The minimum direct gap, mean nearest-neighbour distance, density and effective hole mass of 8 crystals of three elements were calculated with r2SCAN+D3(BJ), using VASP, and are collected in the table.

```
crystal	structure	minimum direct gap (eV)	mean nearest-neighbour distance (Å)	density (g/cm³)	hole mass (mₑ)
HfPtSe4	P2/m	0.767	2.564	8.2	0.4
Ge3Bi2O9	P6_3/m	3.596	1.800	6.3	1.5
ZnSn5O6	Pm	1.933	2.131	6.1	0.8
LiSbTe2	R-3m	0.994	3.010	5.7	0.6
Sn3Se5S	P31m	1.326	2.655	5.6	1.1
AlIn2Se3	P1	1.400	2.492	4.9	0.3
Cu2SO4	P2/c	1.224	1.614	4.2	1.8
RbPbCl3	cubic perovskite	2.345	3.034	3.8	0.2
```

There is a general tendency for the effective hole mass to decrease as the mean nearest-neighbour distance increases. LiSbTe2 and AlIn2Se3 go against this: LiSbTe2 has the larger mean nearest-neighbour distance (3.010 Å against 2.492 Å), yet its effective hole mass is larger (0.6 mₑ against 0.3 mₑ). The largest effective hole mass belongs to Cu2SO4 (1.8 mₑ) and the smallest to RbPbCl3 (0.2 mₑ). Crystals that contain oxygen (3 of them) have an average effective hole mass of 1.4 mₑ, and the others one of 0.5 mₑ.